Computed elastic constant C11, formation energy, bulk modulus and elastic constant C44 for a set of crystals that contain strontium

The table below lists the elastic constant C11, formation energy, bulk modulus and elastic constant C44 of 6 crystals that contain strontium. All values were calculated with PET-OMat-S in UPET.

| crystal | structure | C11 (GPa) | formation energy (eV/atom) | bulk modulus (GPa) | C44 (GPa) |
|---|---|---|---|---|---|
| SrLi2 | cubic Laves | 13.6 | 0.01 | 12.6 | 4.6 |
| SrTiBePb2 | P4/nmm | 67.6 | -0.02 | 50.1 | 26.4 |
| Sr4Pb3 | I-43d | 52.8 | -0.43 | 25.0 | 1.5 |
| Sr2AgPtAs2 | P-6m2 | 123.1 | -0.88 | 58.9 | 23.3 |
| Sr4P3 | I-43d | 79.0 | -1.02 | 38.2 | 13.8 |
| Sr4As3 | I-43d | 71.2 | -1.08 | 34.0 | 12.0 |

In general, the formation energy tends to be lower where the elastic constant C11 is higher. This is a tendency, not a strict rule. The trend does not hold everywhere. Compared with Sr4As3, Sr2AgPtAs2 has a higher elastic constant C11 (123.1 GPa against 71.2 GPa), but its formation energy is higher (-0.88 eV/atom against -1.08 eV/atom). Of all crystals in the table, SrLi2 has the highest formation energy, 0.01 eV/atom, while Sr4As3 has the lowest formation energy, -1.08 eV/atom.